### Computed longitudinal speed of sound, transverse speed of sound and effective electron mass across crystals that contain zinc

Calculations with LDA in VASP gave the longitudinal speed of sound, transverse speed of sound and effective electron mass of 12 crystals that contain zinc, which are listed here. These calculations do not establish whether all of the crystals can be made. Some of them exist only on paper.

| crystal | longitudinal speed of sound (km/s) | transverse speed of sound (km/s) | electron mass (mₑ) |
|---|---|---|---|
| Zn5TeSe4 (R3m) | 4.35 | 2.3 | 0.08 |
| Zn3Te2Se (I-4m2) | 4.06 | 2.2 | 0.09 |
| Zn4TeSe2S (Amm2) | 4.49 | 2.4 | 0.10 |
| Zn3Cd2Se2S3 (R3m) | 4.54 | 2.2 | 0.11 |
| MgZnSe2 (P3m1) | 4.45 | 2.2 | 0.13 |
| CdZnS2 (P-4m2) | 4.83 | 2.3 | 0.14 |
| MgZn2CdO4 (P-4m2) | 5.77 | 2.4 | 0.17 |
| ZnCdSn2O6 (R3) | 5.67 | 2.6 | 0.19 |
| ZnCdSb3I (Cc) | 3.03 | 1.7 | 0.22 |
| MgZnO2 (P3m1) | 6.83 | 3.2 | 0.28 |
| MgZnSi2O6 (R3) | 8.90 | 4.9 | 0.41 |
| ScZnAlO4 (R3m) | 8.12 | 4.0 | 0.42 |

In most cases, a larger effective electron mass goes with a higher longitudinal speed of sound. The tendency does not hold for ZnCdSb3I and Zn3Cd2Se2S3. The effective electron mass of ZnCdSb3I is larger, 0.22 mₑ against 0.11 mₑ, but its longitudinal speed of sound, 3.03 km/s, is lower than that of Zn3Cd2Se2S3, 4.54 km/s.

The mean effective electron mass is 0.29 mₑ among the 5 crystals that contain oxygen and 0.12 mₑ among the others. ScZnAlO4 shows the largest effective electron mass, 0.42 mₑ, while Zn5TeSe4 shows the smallest effective electron mass, 0.08 mₑ.